**Computed mean nearest-neighbour distance and density for a set of crystals that contain tungsten**

Listed below are 11 crystals that contain tungsten together with their mean nearest-neighbour distance and density, as calculated with r2SCAN in VASP 6.6.1. Only the mean atomic mass is not a calculated quantity here. It is determined by the chemical formula.

| crystal | structure | mean atomic mass (u) | mean nearest-neighbour distance (Å) | density (g/cm³) |
|---|---|---|---|---|
| WMoO6 | Imma | 47 | 1.8115 | 5.539 |
| Ta2NbWO8 | Pmmm | 64 | 1.9999 | 9.132 |
| Zr4WC5 | R-3m | 61 | 2.3001 | 8.142 |
| Co4WMo | P-6m2 | 86 | 2.4297 | 12.198 |
| CdWSe4 | Pnc2 | 102 | 2.5185 | 7.173 |
| RhIrW6 | Pm-3 | 175 | 2.5685 | 18.658 |
| WMo3Si8 | Immm | 58 | 2.5852 | 7.194 |
| TaNbWSi6 | I4mm | 70 | 2.6340 | 8.155 |
| Ta2W3Si8Ge2 | Fmm2 | 86 | 2.6393 | 10.030 |
| RhRu3W2Mo2 | Pm | 121 | 2.7260 | 13.650 |
| Ta3Nb4W | Pmmm | 137 | 2.8226 | 12.862 |

The mean atomic mass and the density broadly go together: where the mean atomic mass is higher, the density is usually higher as well. Compare CdWSe4 with Ta2NbWO8. Although CdWSe4 has the higher mean atomic mass (102 u versus 64 u), its density of 7.173 g/cm³ is lower than that of Ta2NbWO8, which is 9.132 g/cm³. The volume per atom explains the result. It is 23.62 Å³ for CdWSe4 and 11.62 Å³ for Ta2NbWO8, and this difference more than makes up for the heavier atoms of CdWSe4, so CdWSe4 has the lower density.